### Point defects in crystals that contain indium and their calculated maximum gap near the Fermi level and maximum shift of a host atom

In a series of VASP 6.6.1 calculations with r2SCAN, the maximum gap near the Fermi level and maximum shift of a host atom were determined for 11 point defects in crystals that contain indium, and the table summarizes the outcome.

```
crystal,crystal structure,defect,max. gap near the Fermi level (eV),max. shift of a host atom (Å)
InCuSe2,P-4m2,"Cu vacancy, cell of 31 atoms",0.257,0.063
In4As3P,R3m,"In vacancy (site 4 of 4), cell of 31 atoms",0.290,0.330
InAlN2,P3m1,"N interstitial, cell of 37 atoms",0.408,0.649
Al3In2As4P,Imm2,"As vacancy (site 2 of 4), cell of 29 atoms",0.917,0.548
LiMn2InTe4,I-42m,"Mn vacancy, cell of 31 atoms",1.059,0.115
Sc2AlIn3N6,Pm,"N vacancy (next to 1 Al, 3 In and 2 Sc), cell of 23 atoms",1.088,0.152
AlGa4InP6,P3m1,"Ga vacancy (site 2 of 4), cell of 35 atoms",1.153,0.106
In2CdSe4,I-4,"Cd interstitial, cell of 36 atoms",1.256,0.296
ScInN2,Pmm2,"Sc-on-In antisite (site 1 of 3), cell of 24 atoms",1.696,0.072
Sc2Al2InN5,R-3m,"Al vacancy, cell of 39 atoms",1.949,0.146
Al2InB5N8,I-4m2,"Al-on-B antisite (4-fold site), cell of 32 atoms",3.684,0.189
```

At the upper end of the maximum shift of a host atom values stands the N interstitial in InAlN2 with 0.649 Å, and at the lower end stands the Cu vacancy in InCuSe2 with 0.063 Å. No evident connection between the maximum shift of a host atom and the maximum gap near the Fermi level can be read from the table.